**Poisson's ratio, elastic constant C13, elastic constant C11 and minimum optical phonon frequency for crystals of space group P4/mmm**

SevenNet was used with SevenNet-l3i5 to calculate the Poisson's ratio, elastic constant C13, elastic constant C11 and minimum optical phonon frequency of the 15 crystals of space group P4/mmm tabulated below.

| crystal | Poisson's ratio | C13 (GPa) | C11 (GPa) | min. optical phonon at Γ (cm⁻¹) |
|---|---|---|---|---|
| Ce2TiAlO6 | 0.284 | 119.2 | 317 | -131 |
| BaTaPO2 | 0.270 | 50.4 | 288 | -245 |
| NbRuPb2O6 | 0.329 | 103.6 | 281 | -83 |
| NbAlRu2 | 0.377 | 220.8 | 274 | 98 |
| TiNbRu2 | 0.412 | 219.4 | 273 | -66 |
| Sr2HfPbO6 | 0.267 | 63.9 | 269 | -77 |
| BaSrRu2O6 | 0.329 | 120.7 | 246 | 75 |
| Mn2CoPd | 0.332 | 144.5 | 230 | 124 |
| TiVPb2O6 | 0.314 | 127.8 | 228 | -190 |
| GaNi5As | 0.367 | 152.3 | 224 | 113 |
| SrAl2PbO6 | 0.342 | 124.4 | 217 | -87 |
| ZrAl6W | 0.347 | 81.9 | 166 | 101 |
| Zn4Te2SeS | 0.311 | 42.1 | 98 | -117 |
| KCuF2 | 0.333 | 23.9 | 62 | -205 |
| BaMnCu2 | 0.240 | 31.8 | 54 | 82 |

On the whole, Poisson's ratio and elastic constant C13 rise together: where the Poisson's ratio is higher, the elastic constant C13 tends to be higher as well. KCuF2 and Ce2TiAlO6 go against this tendency. The Poisson's ratio of KCuF2 is higher (0.333 compared with 0.284), but its elastic constant C13, at 23.9 GPa, is lower than the 119.2 GPa of Ce2TiAlO6. The mean Poisson's ratio is 0.373 for the 3 crystals that contain niobium and 0.311 for those that do not. Where a phonon frequency in the table is negative, it should be read as an imaginary frequency, and the structure is then not stable as it stands. Not every crystal in this data set has necessarily been made. The calculations do not settle that question, and some entries are purely theoretical.